### Minimum direct gaps of crystals of space group P4/mmm

We calculated the minimum direct gaps of 9 crystals of space group P4/mmm with PBE, using Elk, and the results are collected in the table. The mean atomic mass in the table is taken from the formula rather than from the calculations.

| crystal | minimum direct gap (eV) | mean atomic mass (u) |
|---|---|---|
| RbLaTi2O6 | 1.9 | 41.6 |
| InHF2 | 2.0 | 38.5 |
| GaHF2 | 1.7 | 27.2 |
| ZrHfPb2O6 | 2.4 | 78.0 |
| Ba2TiSnO6 | 2.0 | 53.7 |
| ZrPbSeO2 | 1.2 | 81.9 |
| ZrHfO4 | 3.4 | 55.6 |
| BaSrSO | 1.9 | 68.3 |
| HfTiPb2O6 | 2.3 | 73.7 |

The largest minimum direct gap in the table belongs to ZrHfO4, at 3.4 eV, and the smallest to ZrPbSeO2, at 1.2 eV. If we set the minimum direct gap against the mean atomic mass, no clear pattern emerges for these crystals. If we separate out the 3 crystals that contain hafnium, their mean minimum direct gap is 2.7 eV, against 1.8 eV for the rest.